The table lists the defect formation energy, outward shift of the neighbours and maximum shift of a host atom of 6 point defects in crystals that contain magnesium, all calculated with MACE-MPA-0 in MACE.

```
crystal     crystal structure                                                                        defect  defect formation energy (eV)  mean outward shift of neighbours (Å)  max. shift of a host atom (Å)
MgZn3O4                 I-42m                             Mg-on-Zn antisite (site 1 of 2), cell of 32 atoms                        −2.379                                   0.0                           0.02
Mg2ZnO3                  Immm  Zn-on-Mg antisite, +1.5% biaxial strain in the (001) plane, cell of 30 atoms                         2.805                                   0.0                           0.03
Mg3CdTe4                P-43m                                           Cd-on-Mg antisite, cell of 32 atoms                         0.832                                   0.1                           0.05
MgAl2O4                spinel                                                  Al vacancy, cell of 27 atoms                        12.411                                   0.2                           0.24
Mg2SiGeO6                  R3                                     O vacancy (site 1 of 2), cell of 39 atoms                         6.553                                   0.0                           0.26
Mg2Zn3CdO6               P3m1                             Cd-on-Mg antisite (site 1 of 2), cell of 36 atoms                         3.288                                   0.2                           0.29
```

Crystals with a larger maximum shift of a host atom mostly had a higher defect formation energy as well. The tendency did not hold for the Cd-on-Mg antisite in Mg2Zn3CdO6 and the Al vacancy in MgAl2O4. The Cd-on-Mg antisite in Mg2Zn3CdO6 had a maximum shift of a host atom of 0.29 Å and a defect formation energy of 3.288 eV, while the Al vacancy in MgAl2O4 had 0.24 Å and 12.411 eV, so the larger maximum shift of a host atom came with the lower defect formation energy. The largest maximum shift of a host atom in the table, 0.29 Å, was found for the Cd-on-Mg antisite in Mg2Zn3CdO6. The smallest, 0.02 Å, was found for the Mg-on-Zn antisite in MgZn3O4.

All defects were taken as neutral, with energies referred to atoms exchanged with the pure elements.